## Mean nearest-neighbour distance and surface energy in films with (110) faces

The table lists the mean nearest-neighbour distance and surface energy of 9 films with (110) faces, calculated with PET-OMat-S in UPET 0.3.1.

```
crystal       crystal structure    film  mean nearest-neighbour distance (Å)  surface energy (J/m²)
CdSe(110)           zinc blende  12.9 Å                                 2.64                    0.3
PbBi(110)                P4/mmm  12.5 Å                                 3.42                    0.3
LuSe(110)             rock salt   9.8 Å                                 2.79                    0.6
Au(110)                     bcc  11.5 Å                                 2.85                    0.8
LuInCu2(110)            Heusler   9.3 Å                                 2.79                    1.2
WP(110)                  I4_1md   3.4 Å                                 2.40                    1.9
Fe4Ni(110)                 I4/m   4.5 Å                                 2.40                    2.6
Fe(110)                     bcc   5.9 Å                                 2.45                    2.6
CaB6(110)                 Pm-3m   5.9 Å                                 1.86                    2.7
```

Crystals with a larger mean nearest-neighbour distance generally have a lower surface energy. Although Au(110) has a larger mean nearest-neighbour distance than CdSe(110) (2.85 Å and 2.64 Å), its surface energy of 0.8 J/m² is higher than the 0.3 J/m² of CdSe(110). The mean nearest-neighbour distance ranges from 1.86 Å for CaB6(110) to 3.42 Å for PbBi(110).